### Calculated mean nearest-neighbour distance, surface energy and density of states near the Fermi level of films with (010) faces that contain copper

The following table holds calculated mean nearest-neighbour distance, surface energy and density of states near the Fermi level for 10 films with (010) faces that contain copper. The calculations used PBEsol and were run in the unnamed code.

| crystal | crystal structure | film | mean nearest-neighbour distance (Å) | surface energy (J/m²) | DOS within 0.2 eV of the Fermi level (states/eV per atom) |
|---|---|---|---|---|---|
| Cu2GeS3(010) | Imm2 | 16.5 Å | 2.216 | 0.4 | 0.1 |
| Cu2GeSe2S(010) | Imm2 | 11.5 Å | 2.266 | 0.3 | 0.2 |
| Al3Cu2(010) | C2/m | 13.1 Å | 2.516 | 1.2 | 0.3 |
| Cu4Pd(010) | I4/m | 3.7 Å | 2.473 | 1.9 | 0.4 |
| Cu3AuSn4(010) | C2/m | 10.5 Å | 2.578 | 0.9 | 0.4 |
| Al3Cu(010) | C2/m | 5.6 Å | 2.580 | 1.2 | 0.4 |
| CuAuSn8(010) | C222 | 5.8 Å | 2.720 | 0.4 | 0.4 |
| NiCu2(010) | Immm | 14.1 Å | 2.462 | 2.2 | 0.8 |
| CoCuAg2(010) | C2/m | 6.7 Å | 2.489 | 1.3 | 0.8 |
| NiCu2Pt(010) | Cm | 4.0 Å | 2.445 | 2.2 | 0.9 |

Crystals with a higher surface energy tend to have a higher density of states near the Fermi level as well, though not without exception. The tendency does not hold for Al3Cu2(010) and CuAuSn8(010). Although Al3Cu2(010) has a higher surface energy (1.2 J/m², compared with 0.4 J/m²), its density of states near the Fermi level is lower: 0.3 states/eV per atom against 0.4 states/eV per atom.